## Computed formation energy and band gap of selected crystals that contain yttrium

We calculated the formation energy and band gap of 12 crystals that contain yttrium with r2SCAN, using GPAW. The results are collected in the table. Unlike the other columns, the mean atomic mass is taken from the formula, not from the calculations.

| crystal | structure | mean atomic mass (u) | formation energy (eV/atom) | band gap (eV) |
|---|---|---|---|---|
| YAl8Cu4 | I4/mmm | 43.0 | -0.3450 | 0.000 |
| LuYZnOs | F-43m | 129.9 | -0.3457 | 0.000 |
| LuY2Cd3 | P-3m1 | 115.0 | -0.3964 | 0.000 |
| YTaSi2 | Pmc2_1 | 81.5 | -0.5575 | 0.000 |
| Y5Sn3 | P6_3/mcm | 100.1 | -0.8939 | 0.000 |
| Y2Pd2Pb | P4/mbm | 119.6 | -0.9346 | 0.000 |
| YAl3InN5 | Imm2 | 35.5 | -1.0152 | 1.897 |
| Y5Al3N8 | C2/m | 39.8 | -1.4967 | 1.419 |
| YTe | rock salt | 108.3 | -1.5392 | 0.000 |
| Y3CoO6 | P-62m | 42.2 | -2.9556 | 0.000 |
| YSc2AlO6 | R32 | 30.2 | -3.4755 | 4.177 |
| Y4Hf2TiSnO14 | C2/m | 50.1 | -3.5471 | 3.548 |

In most cases, the crystals with a larger band gap are those with a lower formation energy. One exception is YAl3InN5. Its band gap is larger than that of Y3CoO6 (1.897 eV against 0.000 eV), and still its formation energy, at -1.0152 eV/atom, is higher than that of Y3CoO6, at -2.9556 eV/atom.